12 crystals of two elements listed. Their volume per atom and Debye temperature were calculated with r2SCAN, run in the unnamed code.

| crystal | structure | volume per atom (Å³) | elastic Debye temperature (K) |
|---|---|---|---|
| TaMo2 | P-3m1 | 16.31 | 370.5 |
| Si3Ge | Fmm2 | 21.89 | 482.5 |
| TiZn3 | Cu3Au type | 14.58 | 352.0 |
| Fe3As | Cu3Au type | 12.73 | 415.8 |
| HgTe | P3_221 | 32.79 | 110.9 |
| ScSe | rock salt | 20.35 | 361.9 |
| Ti3Au | Cu3Au type | 16.65 | 220.4 |
| TaAg5 | C2/m | 17.20 | 239.5 |
| La2O3 | P-4m2 | 18.70 | 322.0 |
| LiNi8 | I4/mmm | 10.55 | 497.2 |
| Be2C | antifluorite | 6.72 | 1705.4 |
| ThAs | CsCl type | 24.32 | 213.9 |

Debye temperature runs from 110.9 K for HgTe up to 1705.4 K for Be2C. Volume per atom and Debye temperature tend to move in opposite directions here. There are exceptions. Not all pairs follow. For Si3Ge, volume per atom is 21.89 Å³ and Debye temperature is 482.5 K. For TiZn3, volume per atom is 14.58 Å³ and Debye temperature is 352.0 K. So the larger volume per atom comes with the higher Debye temperature here.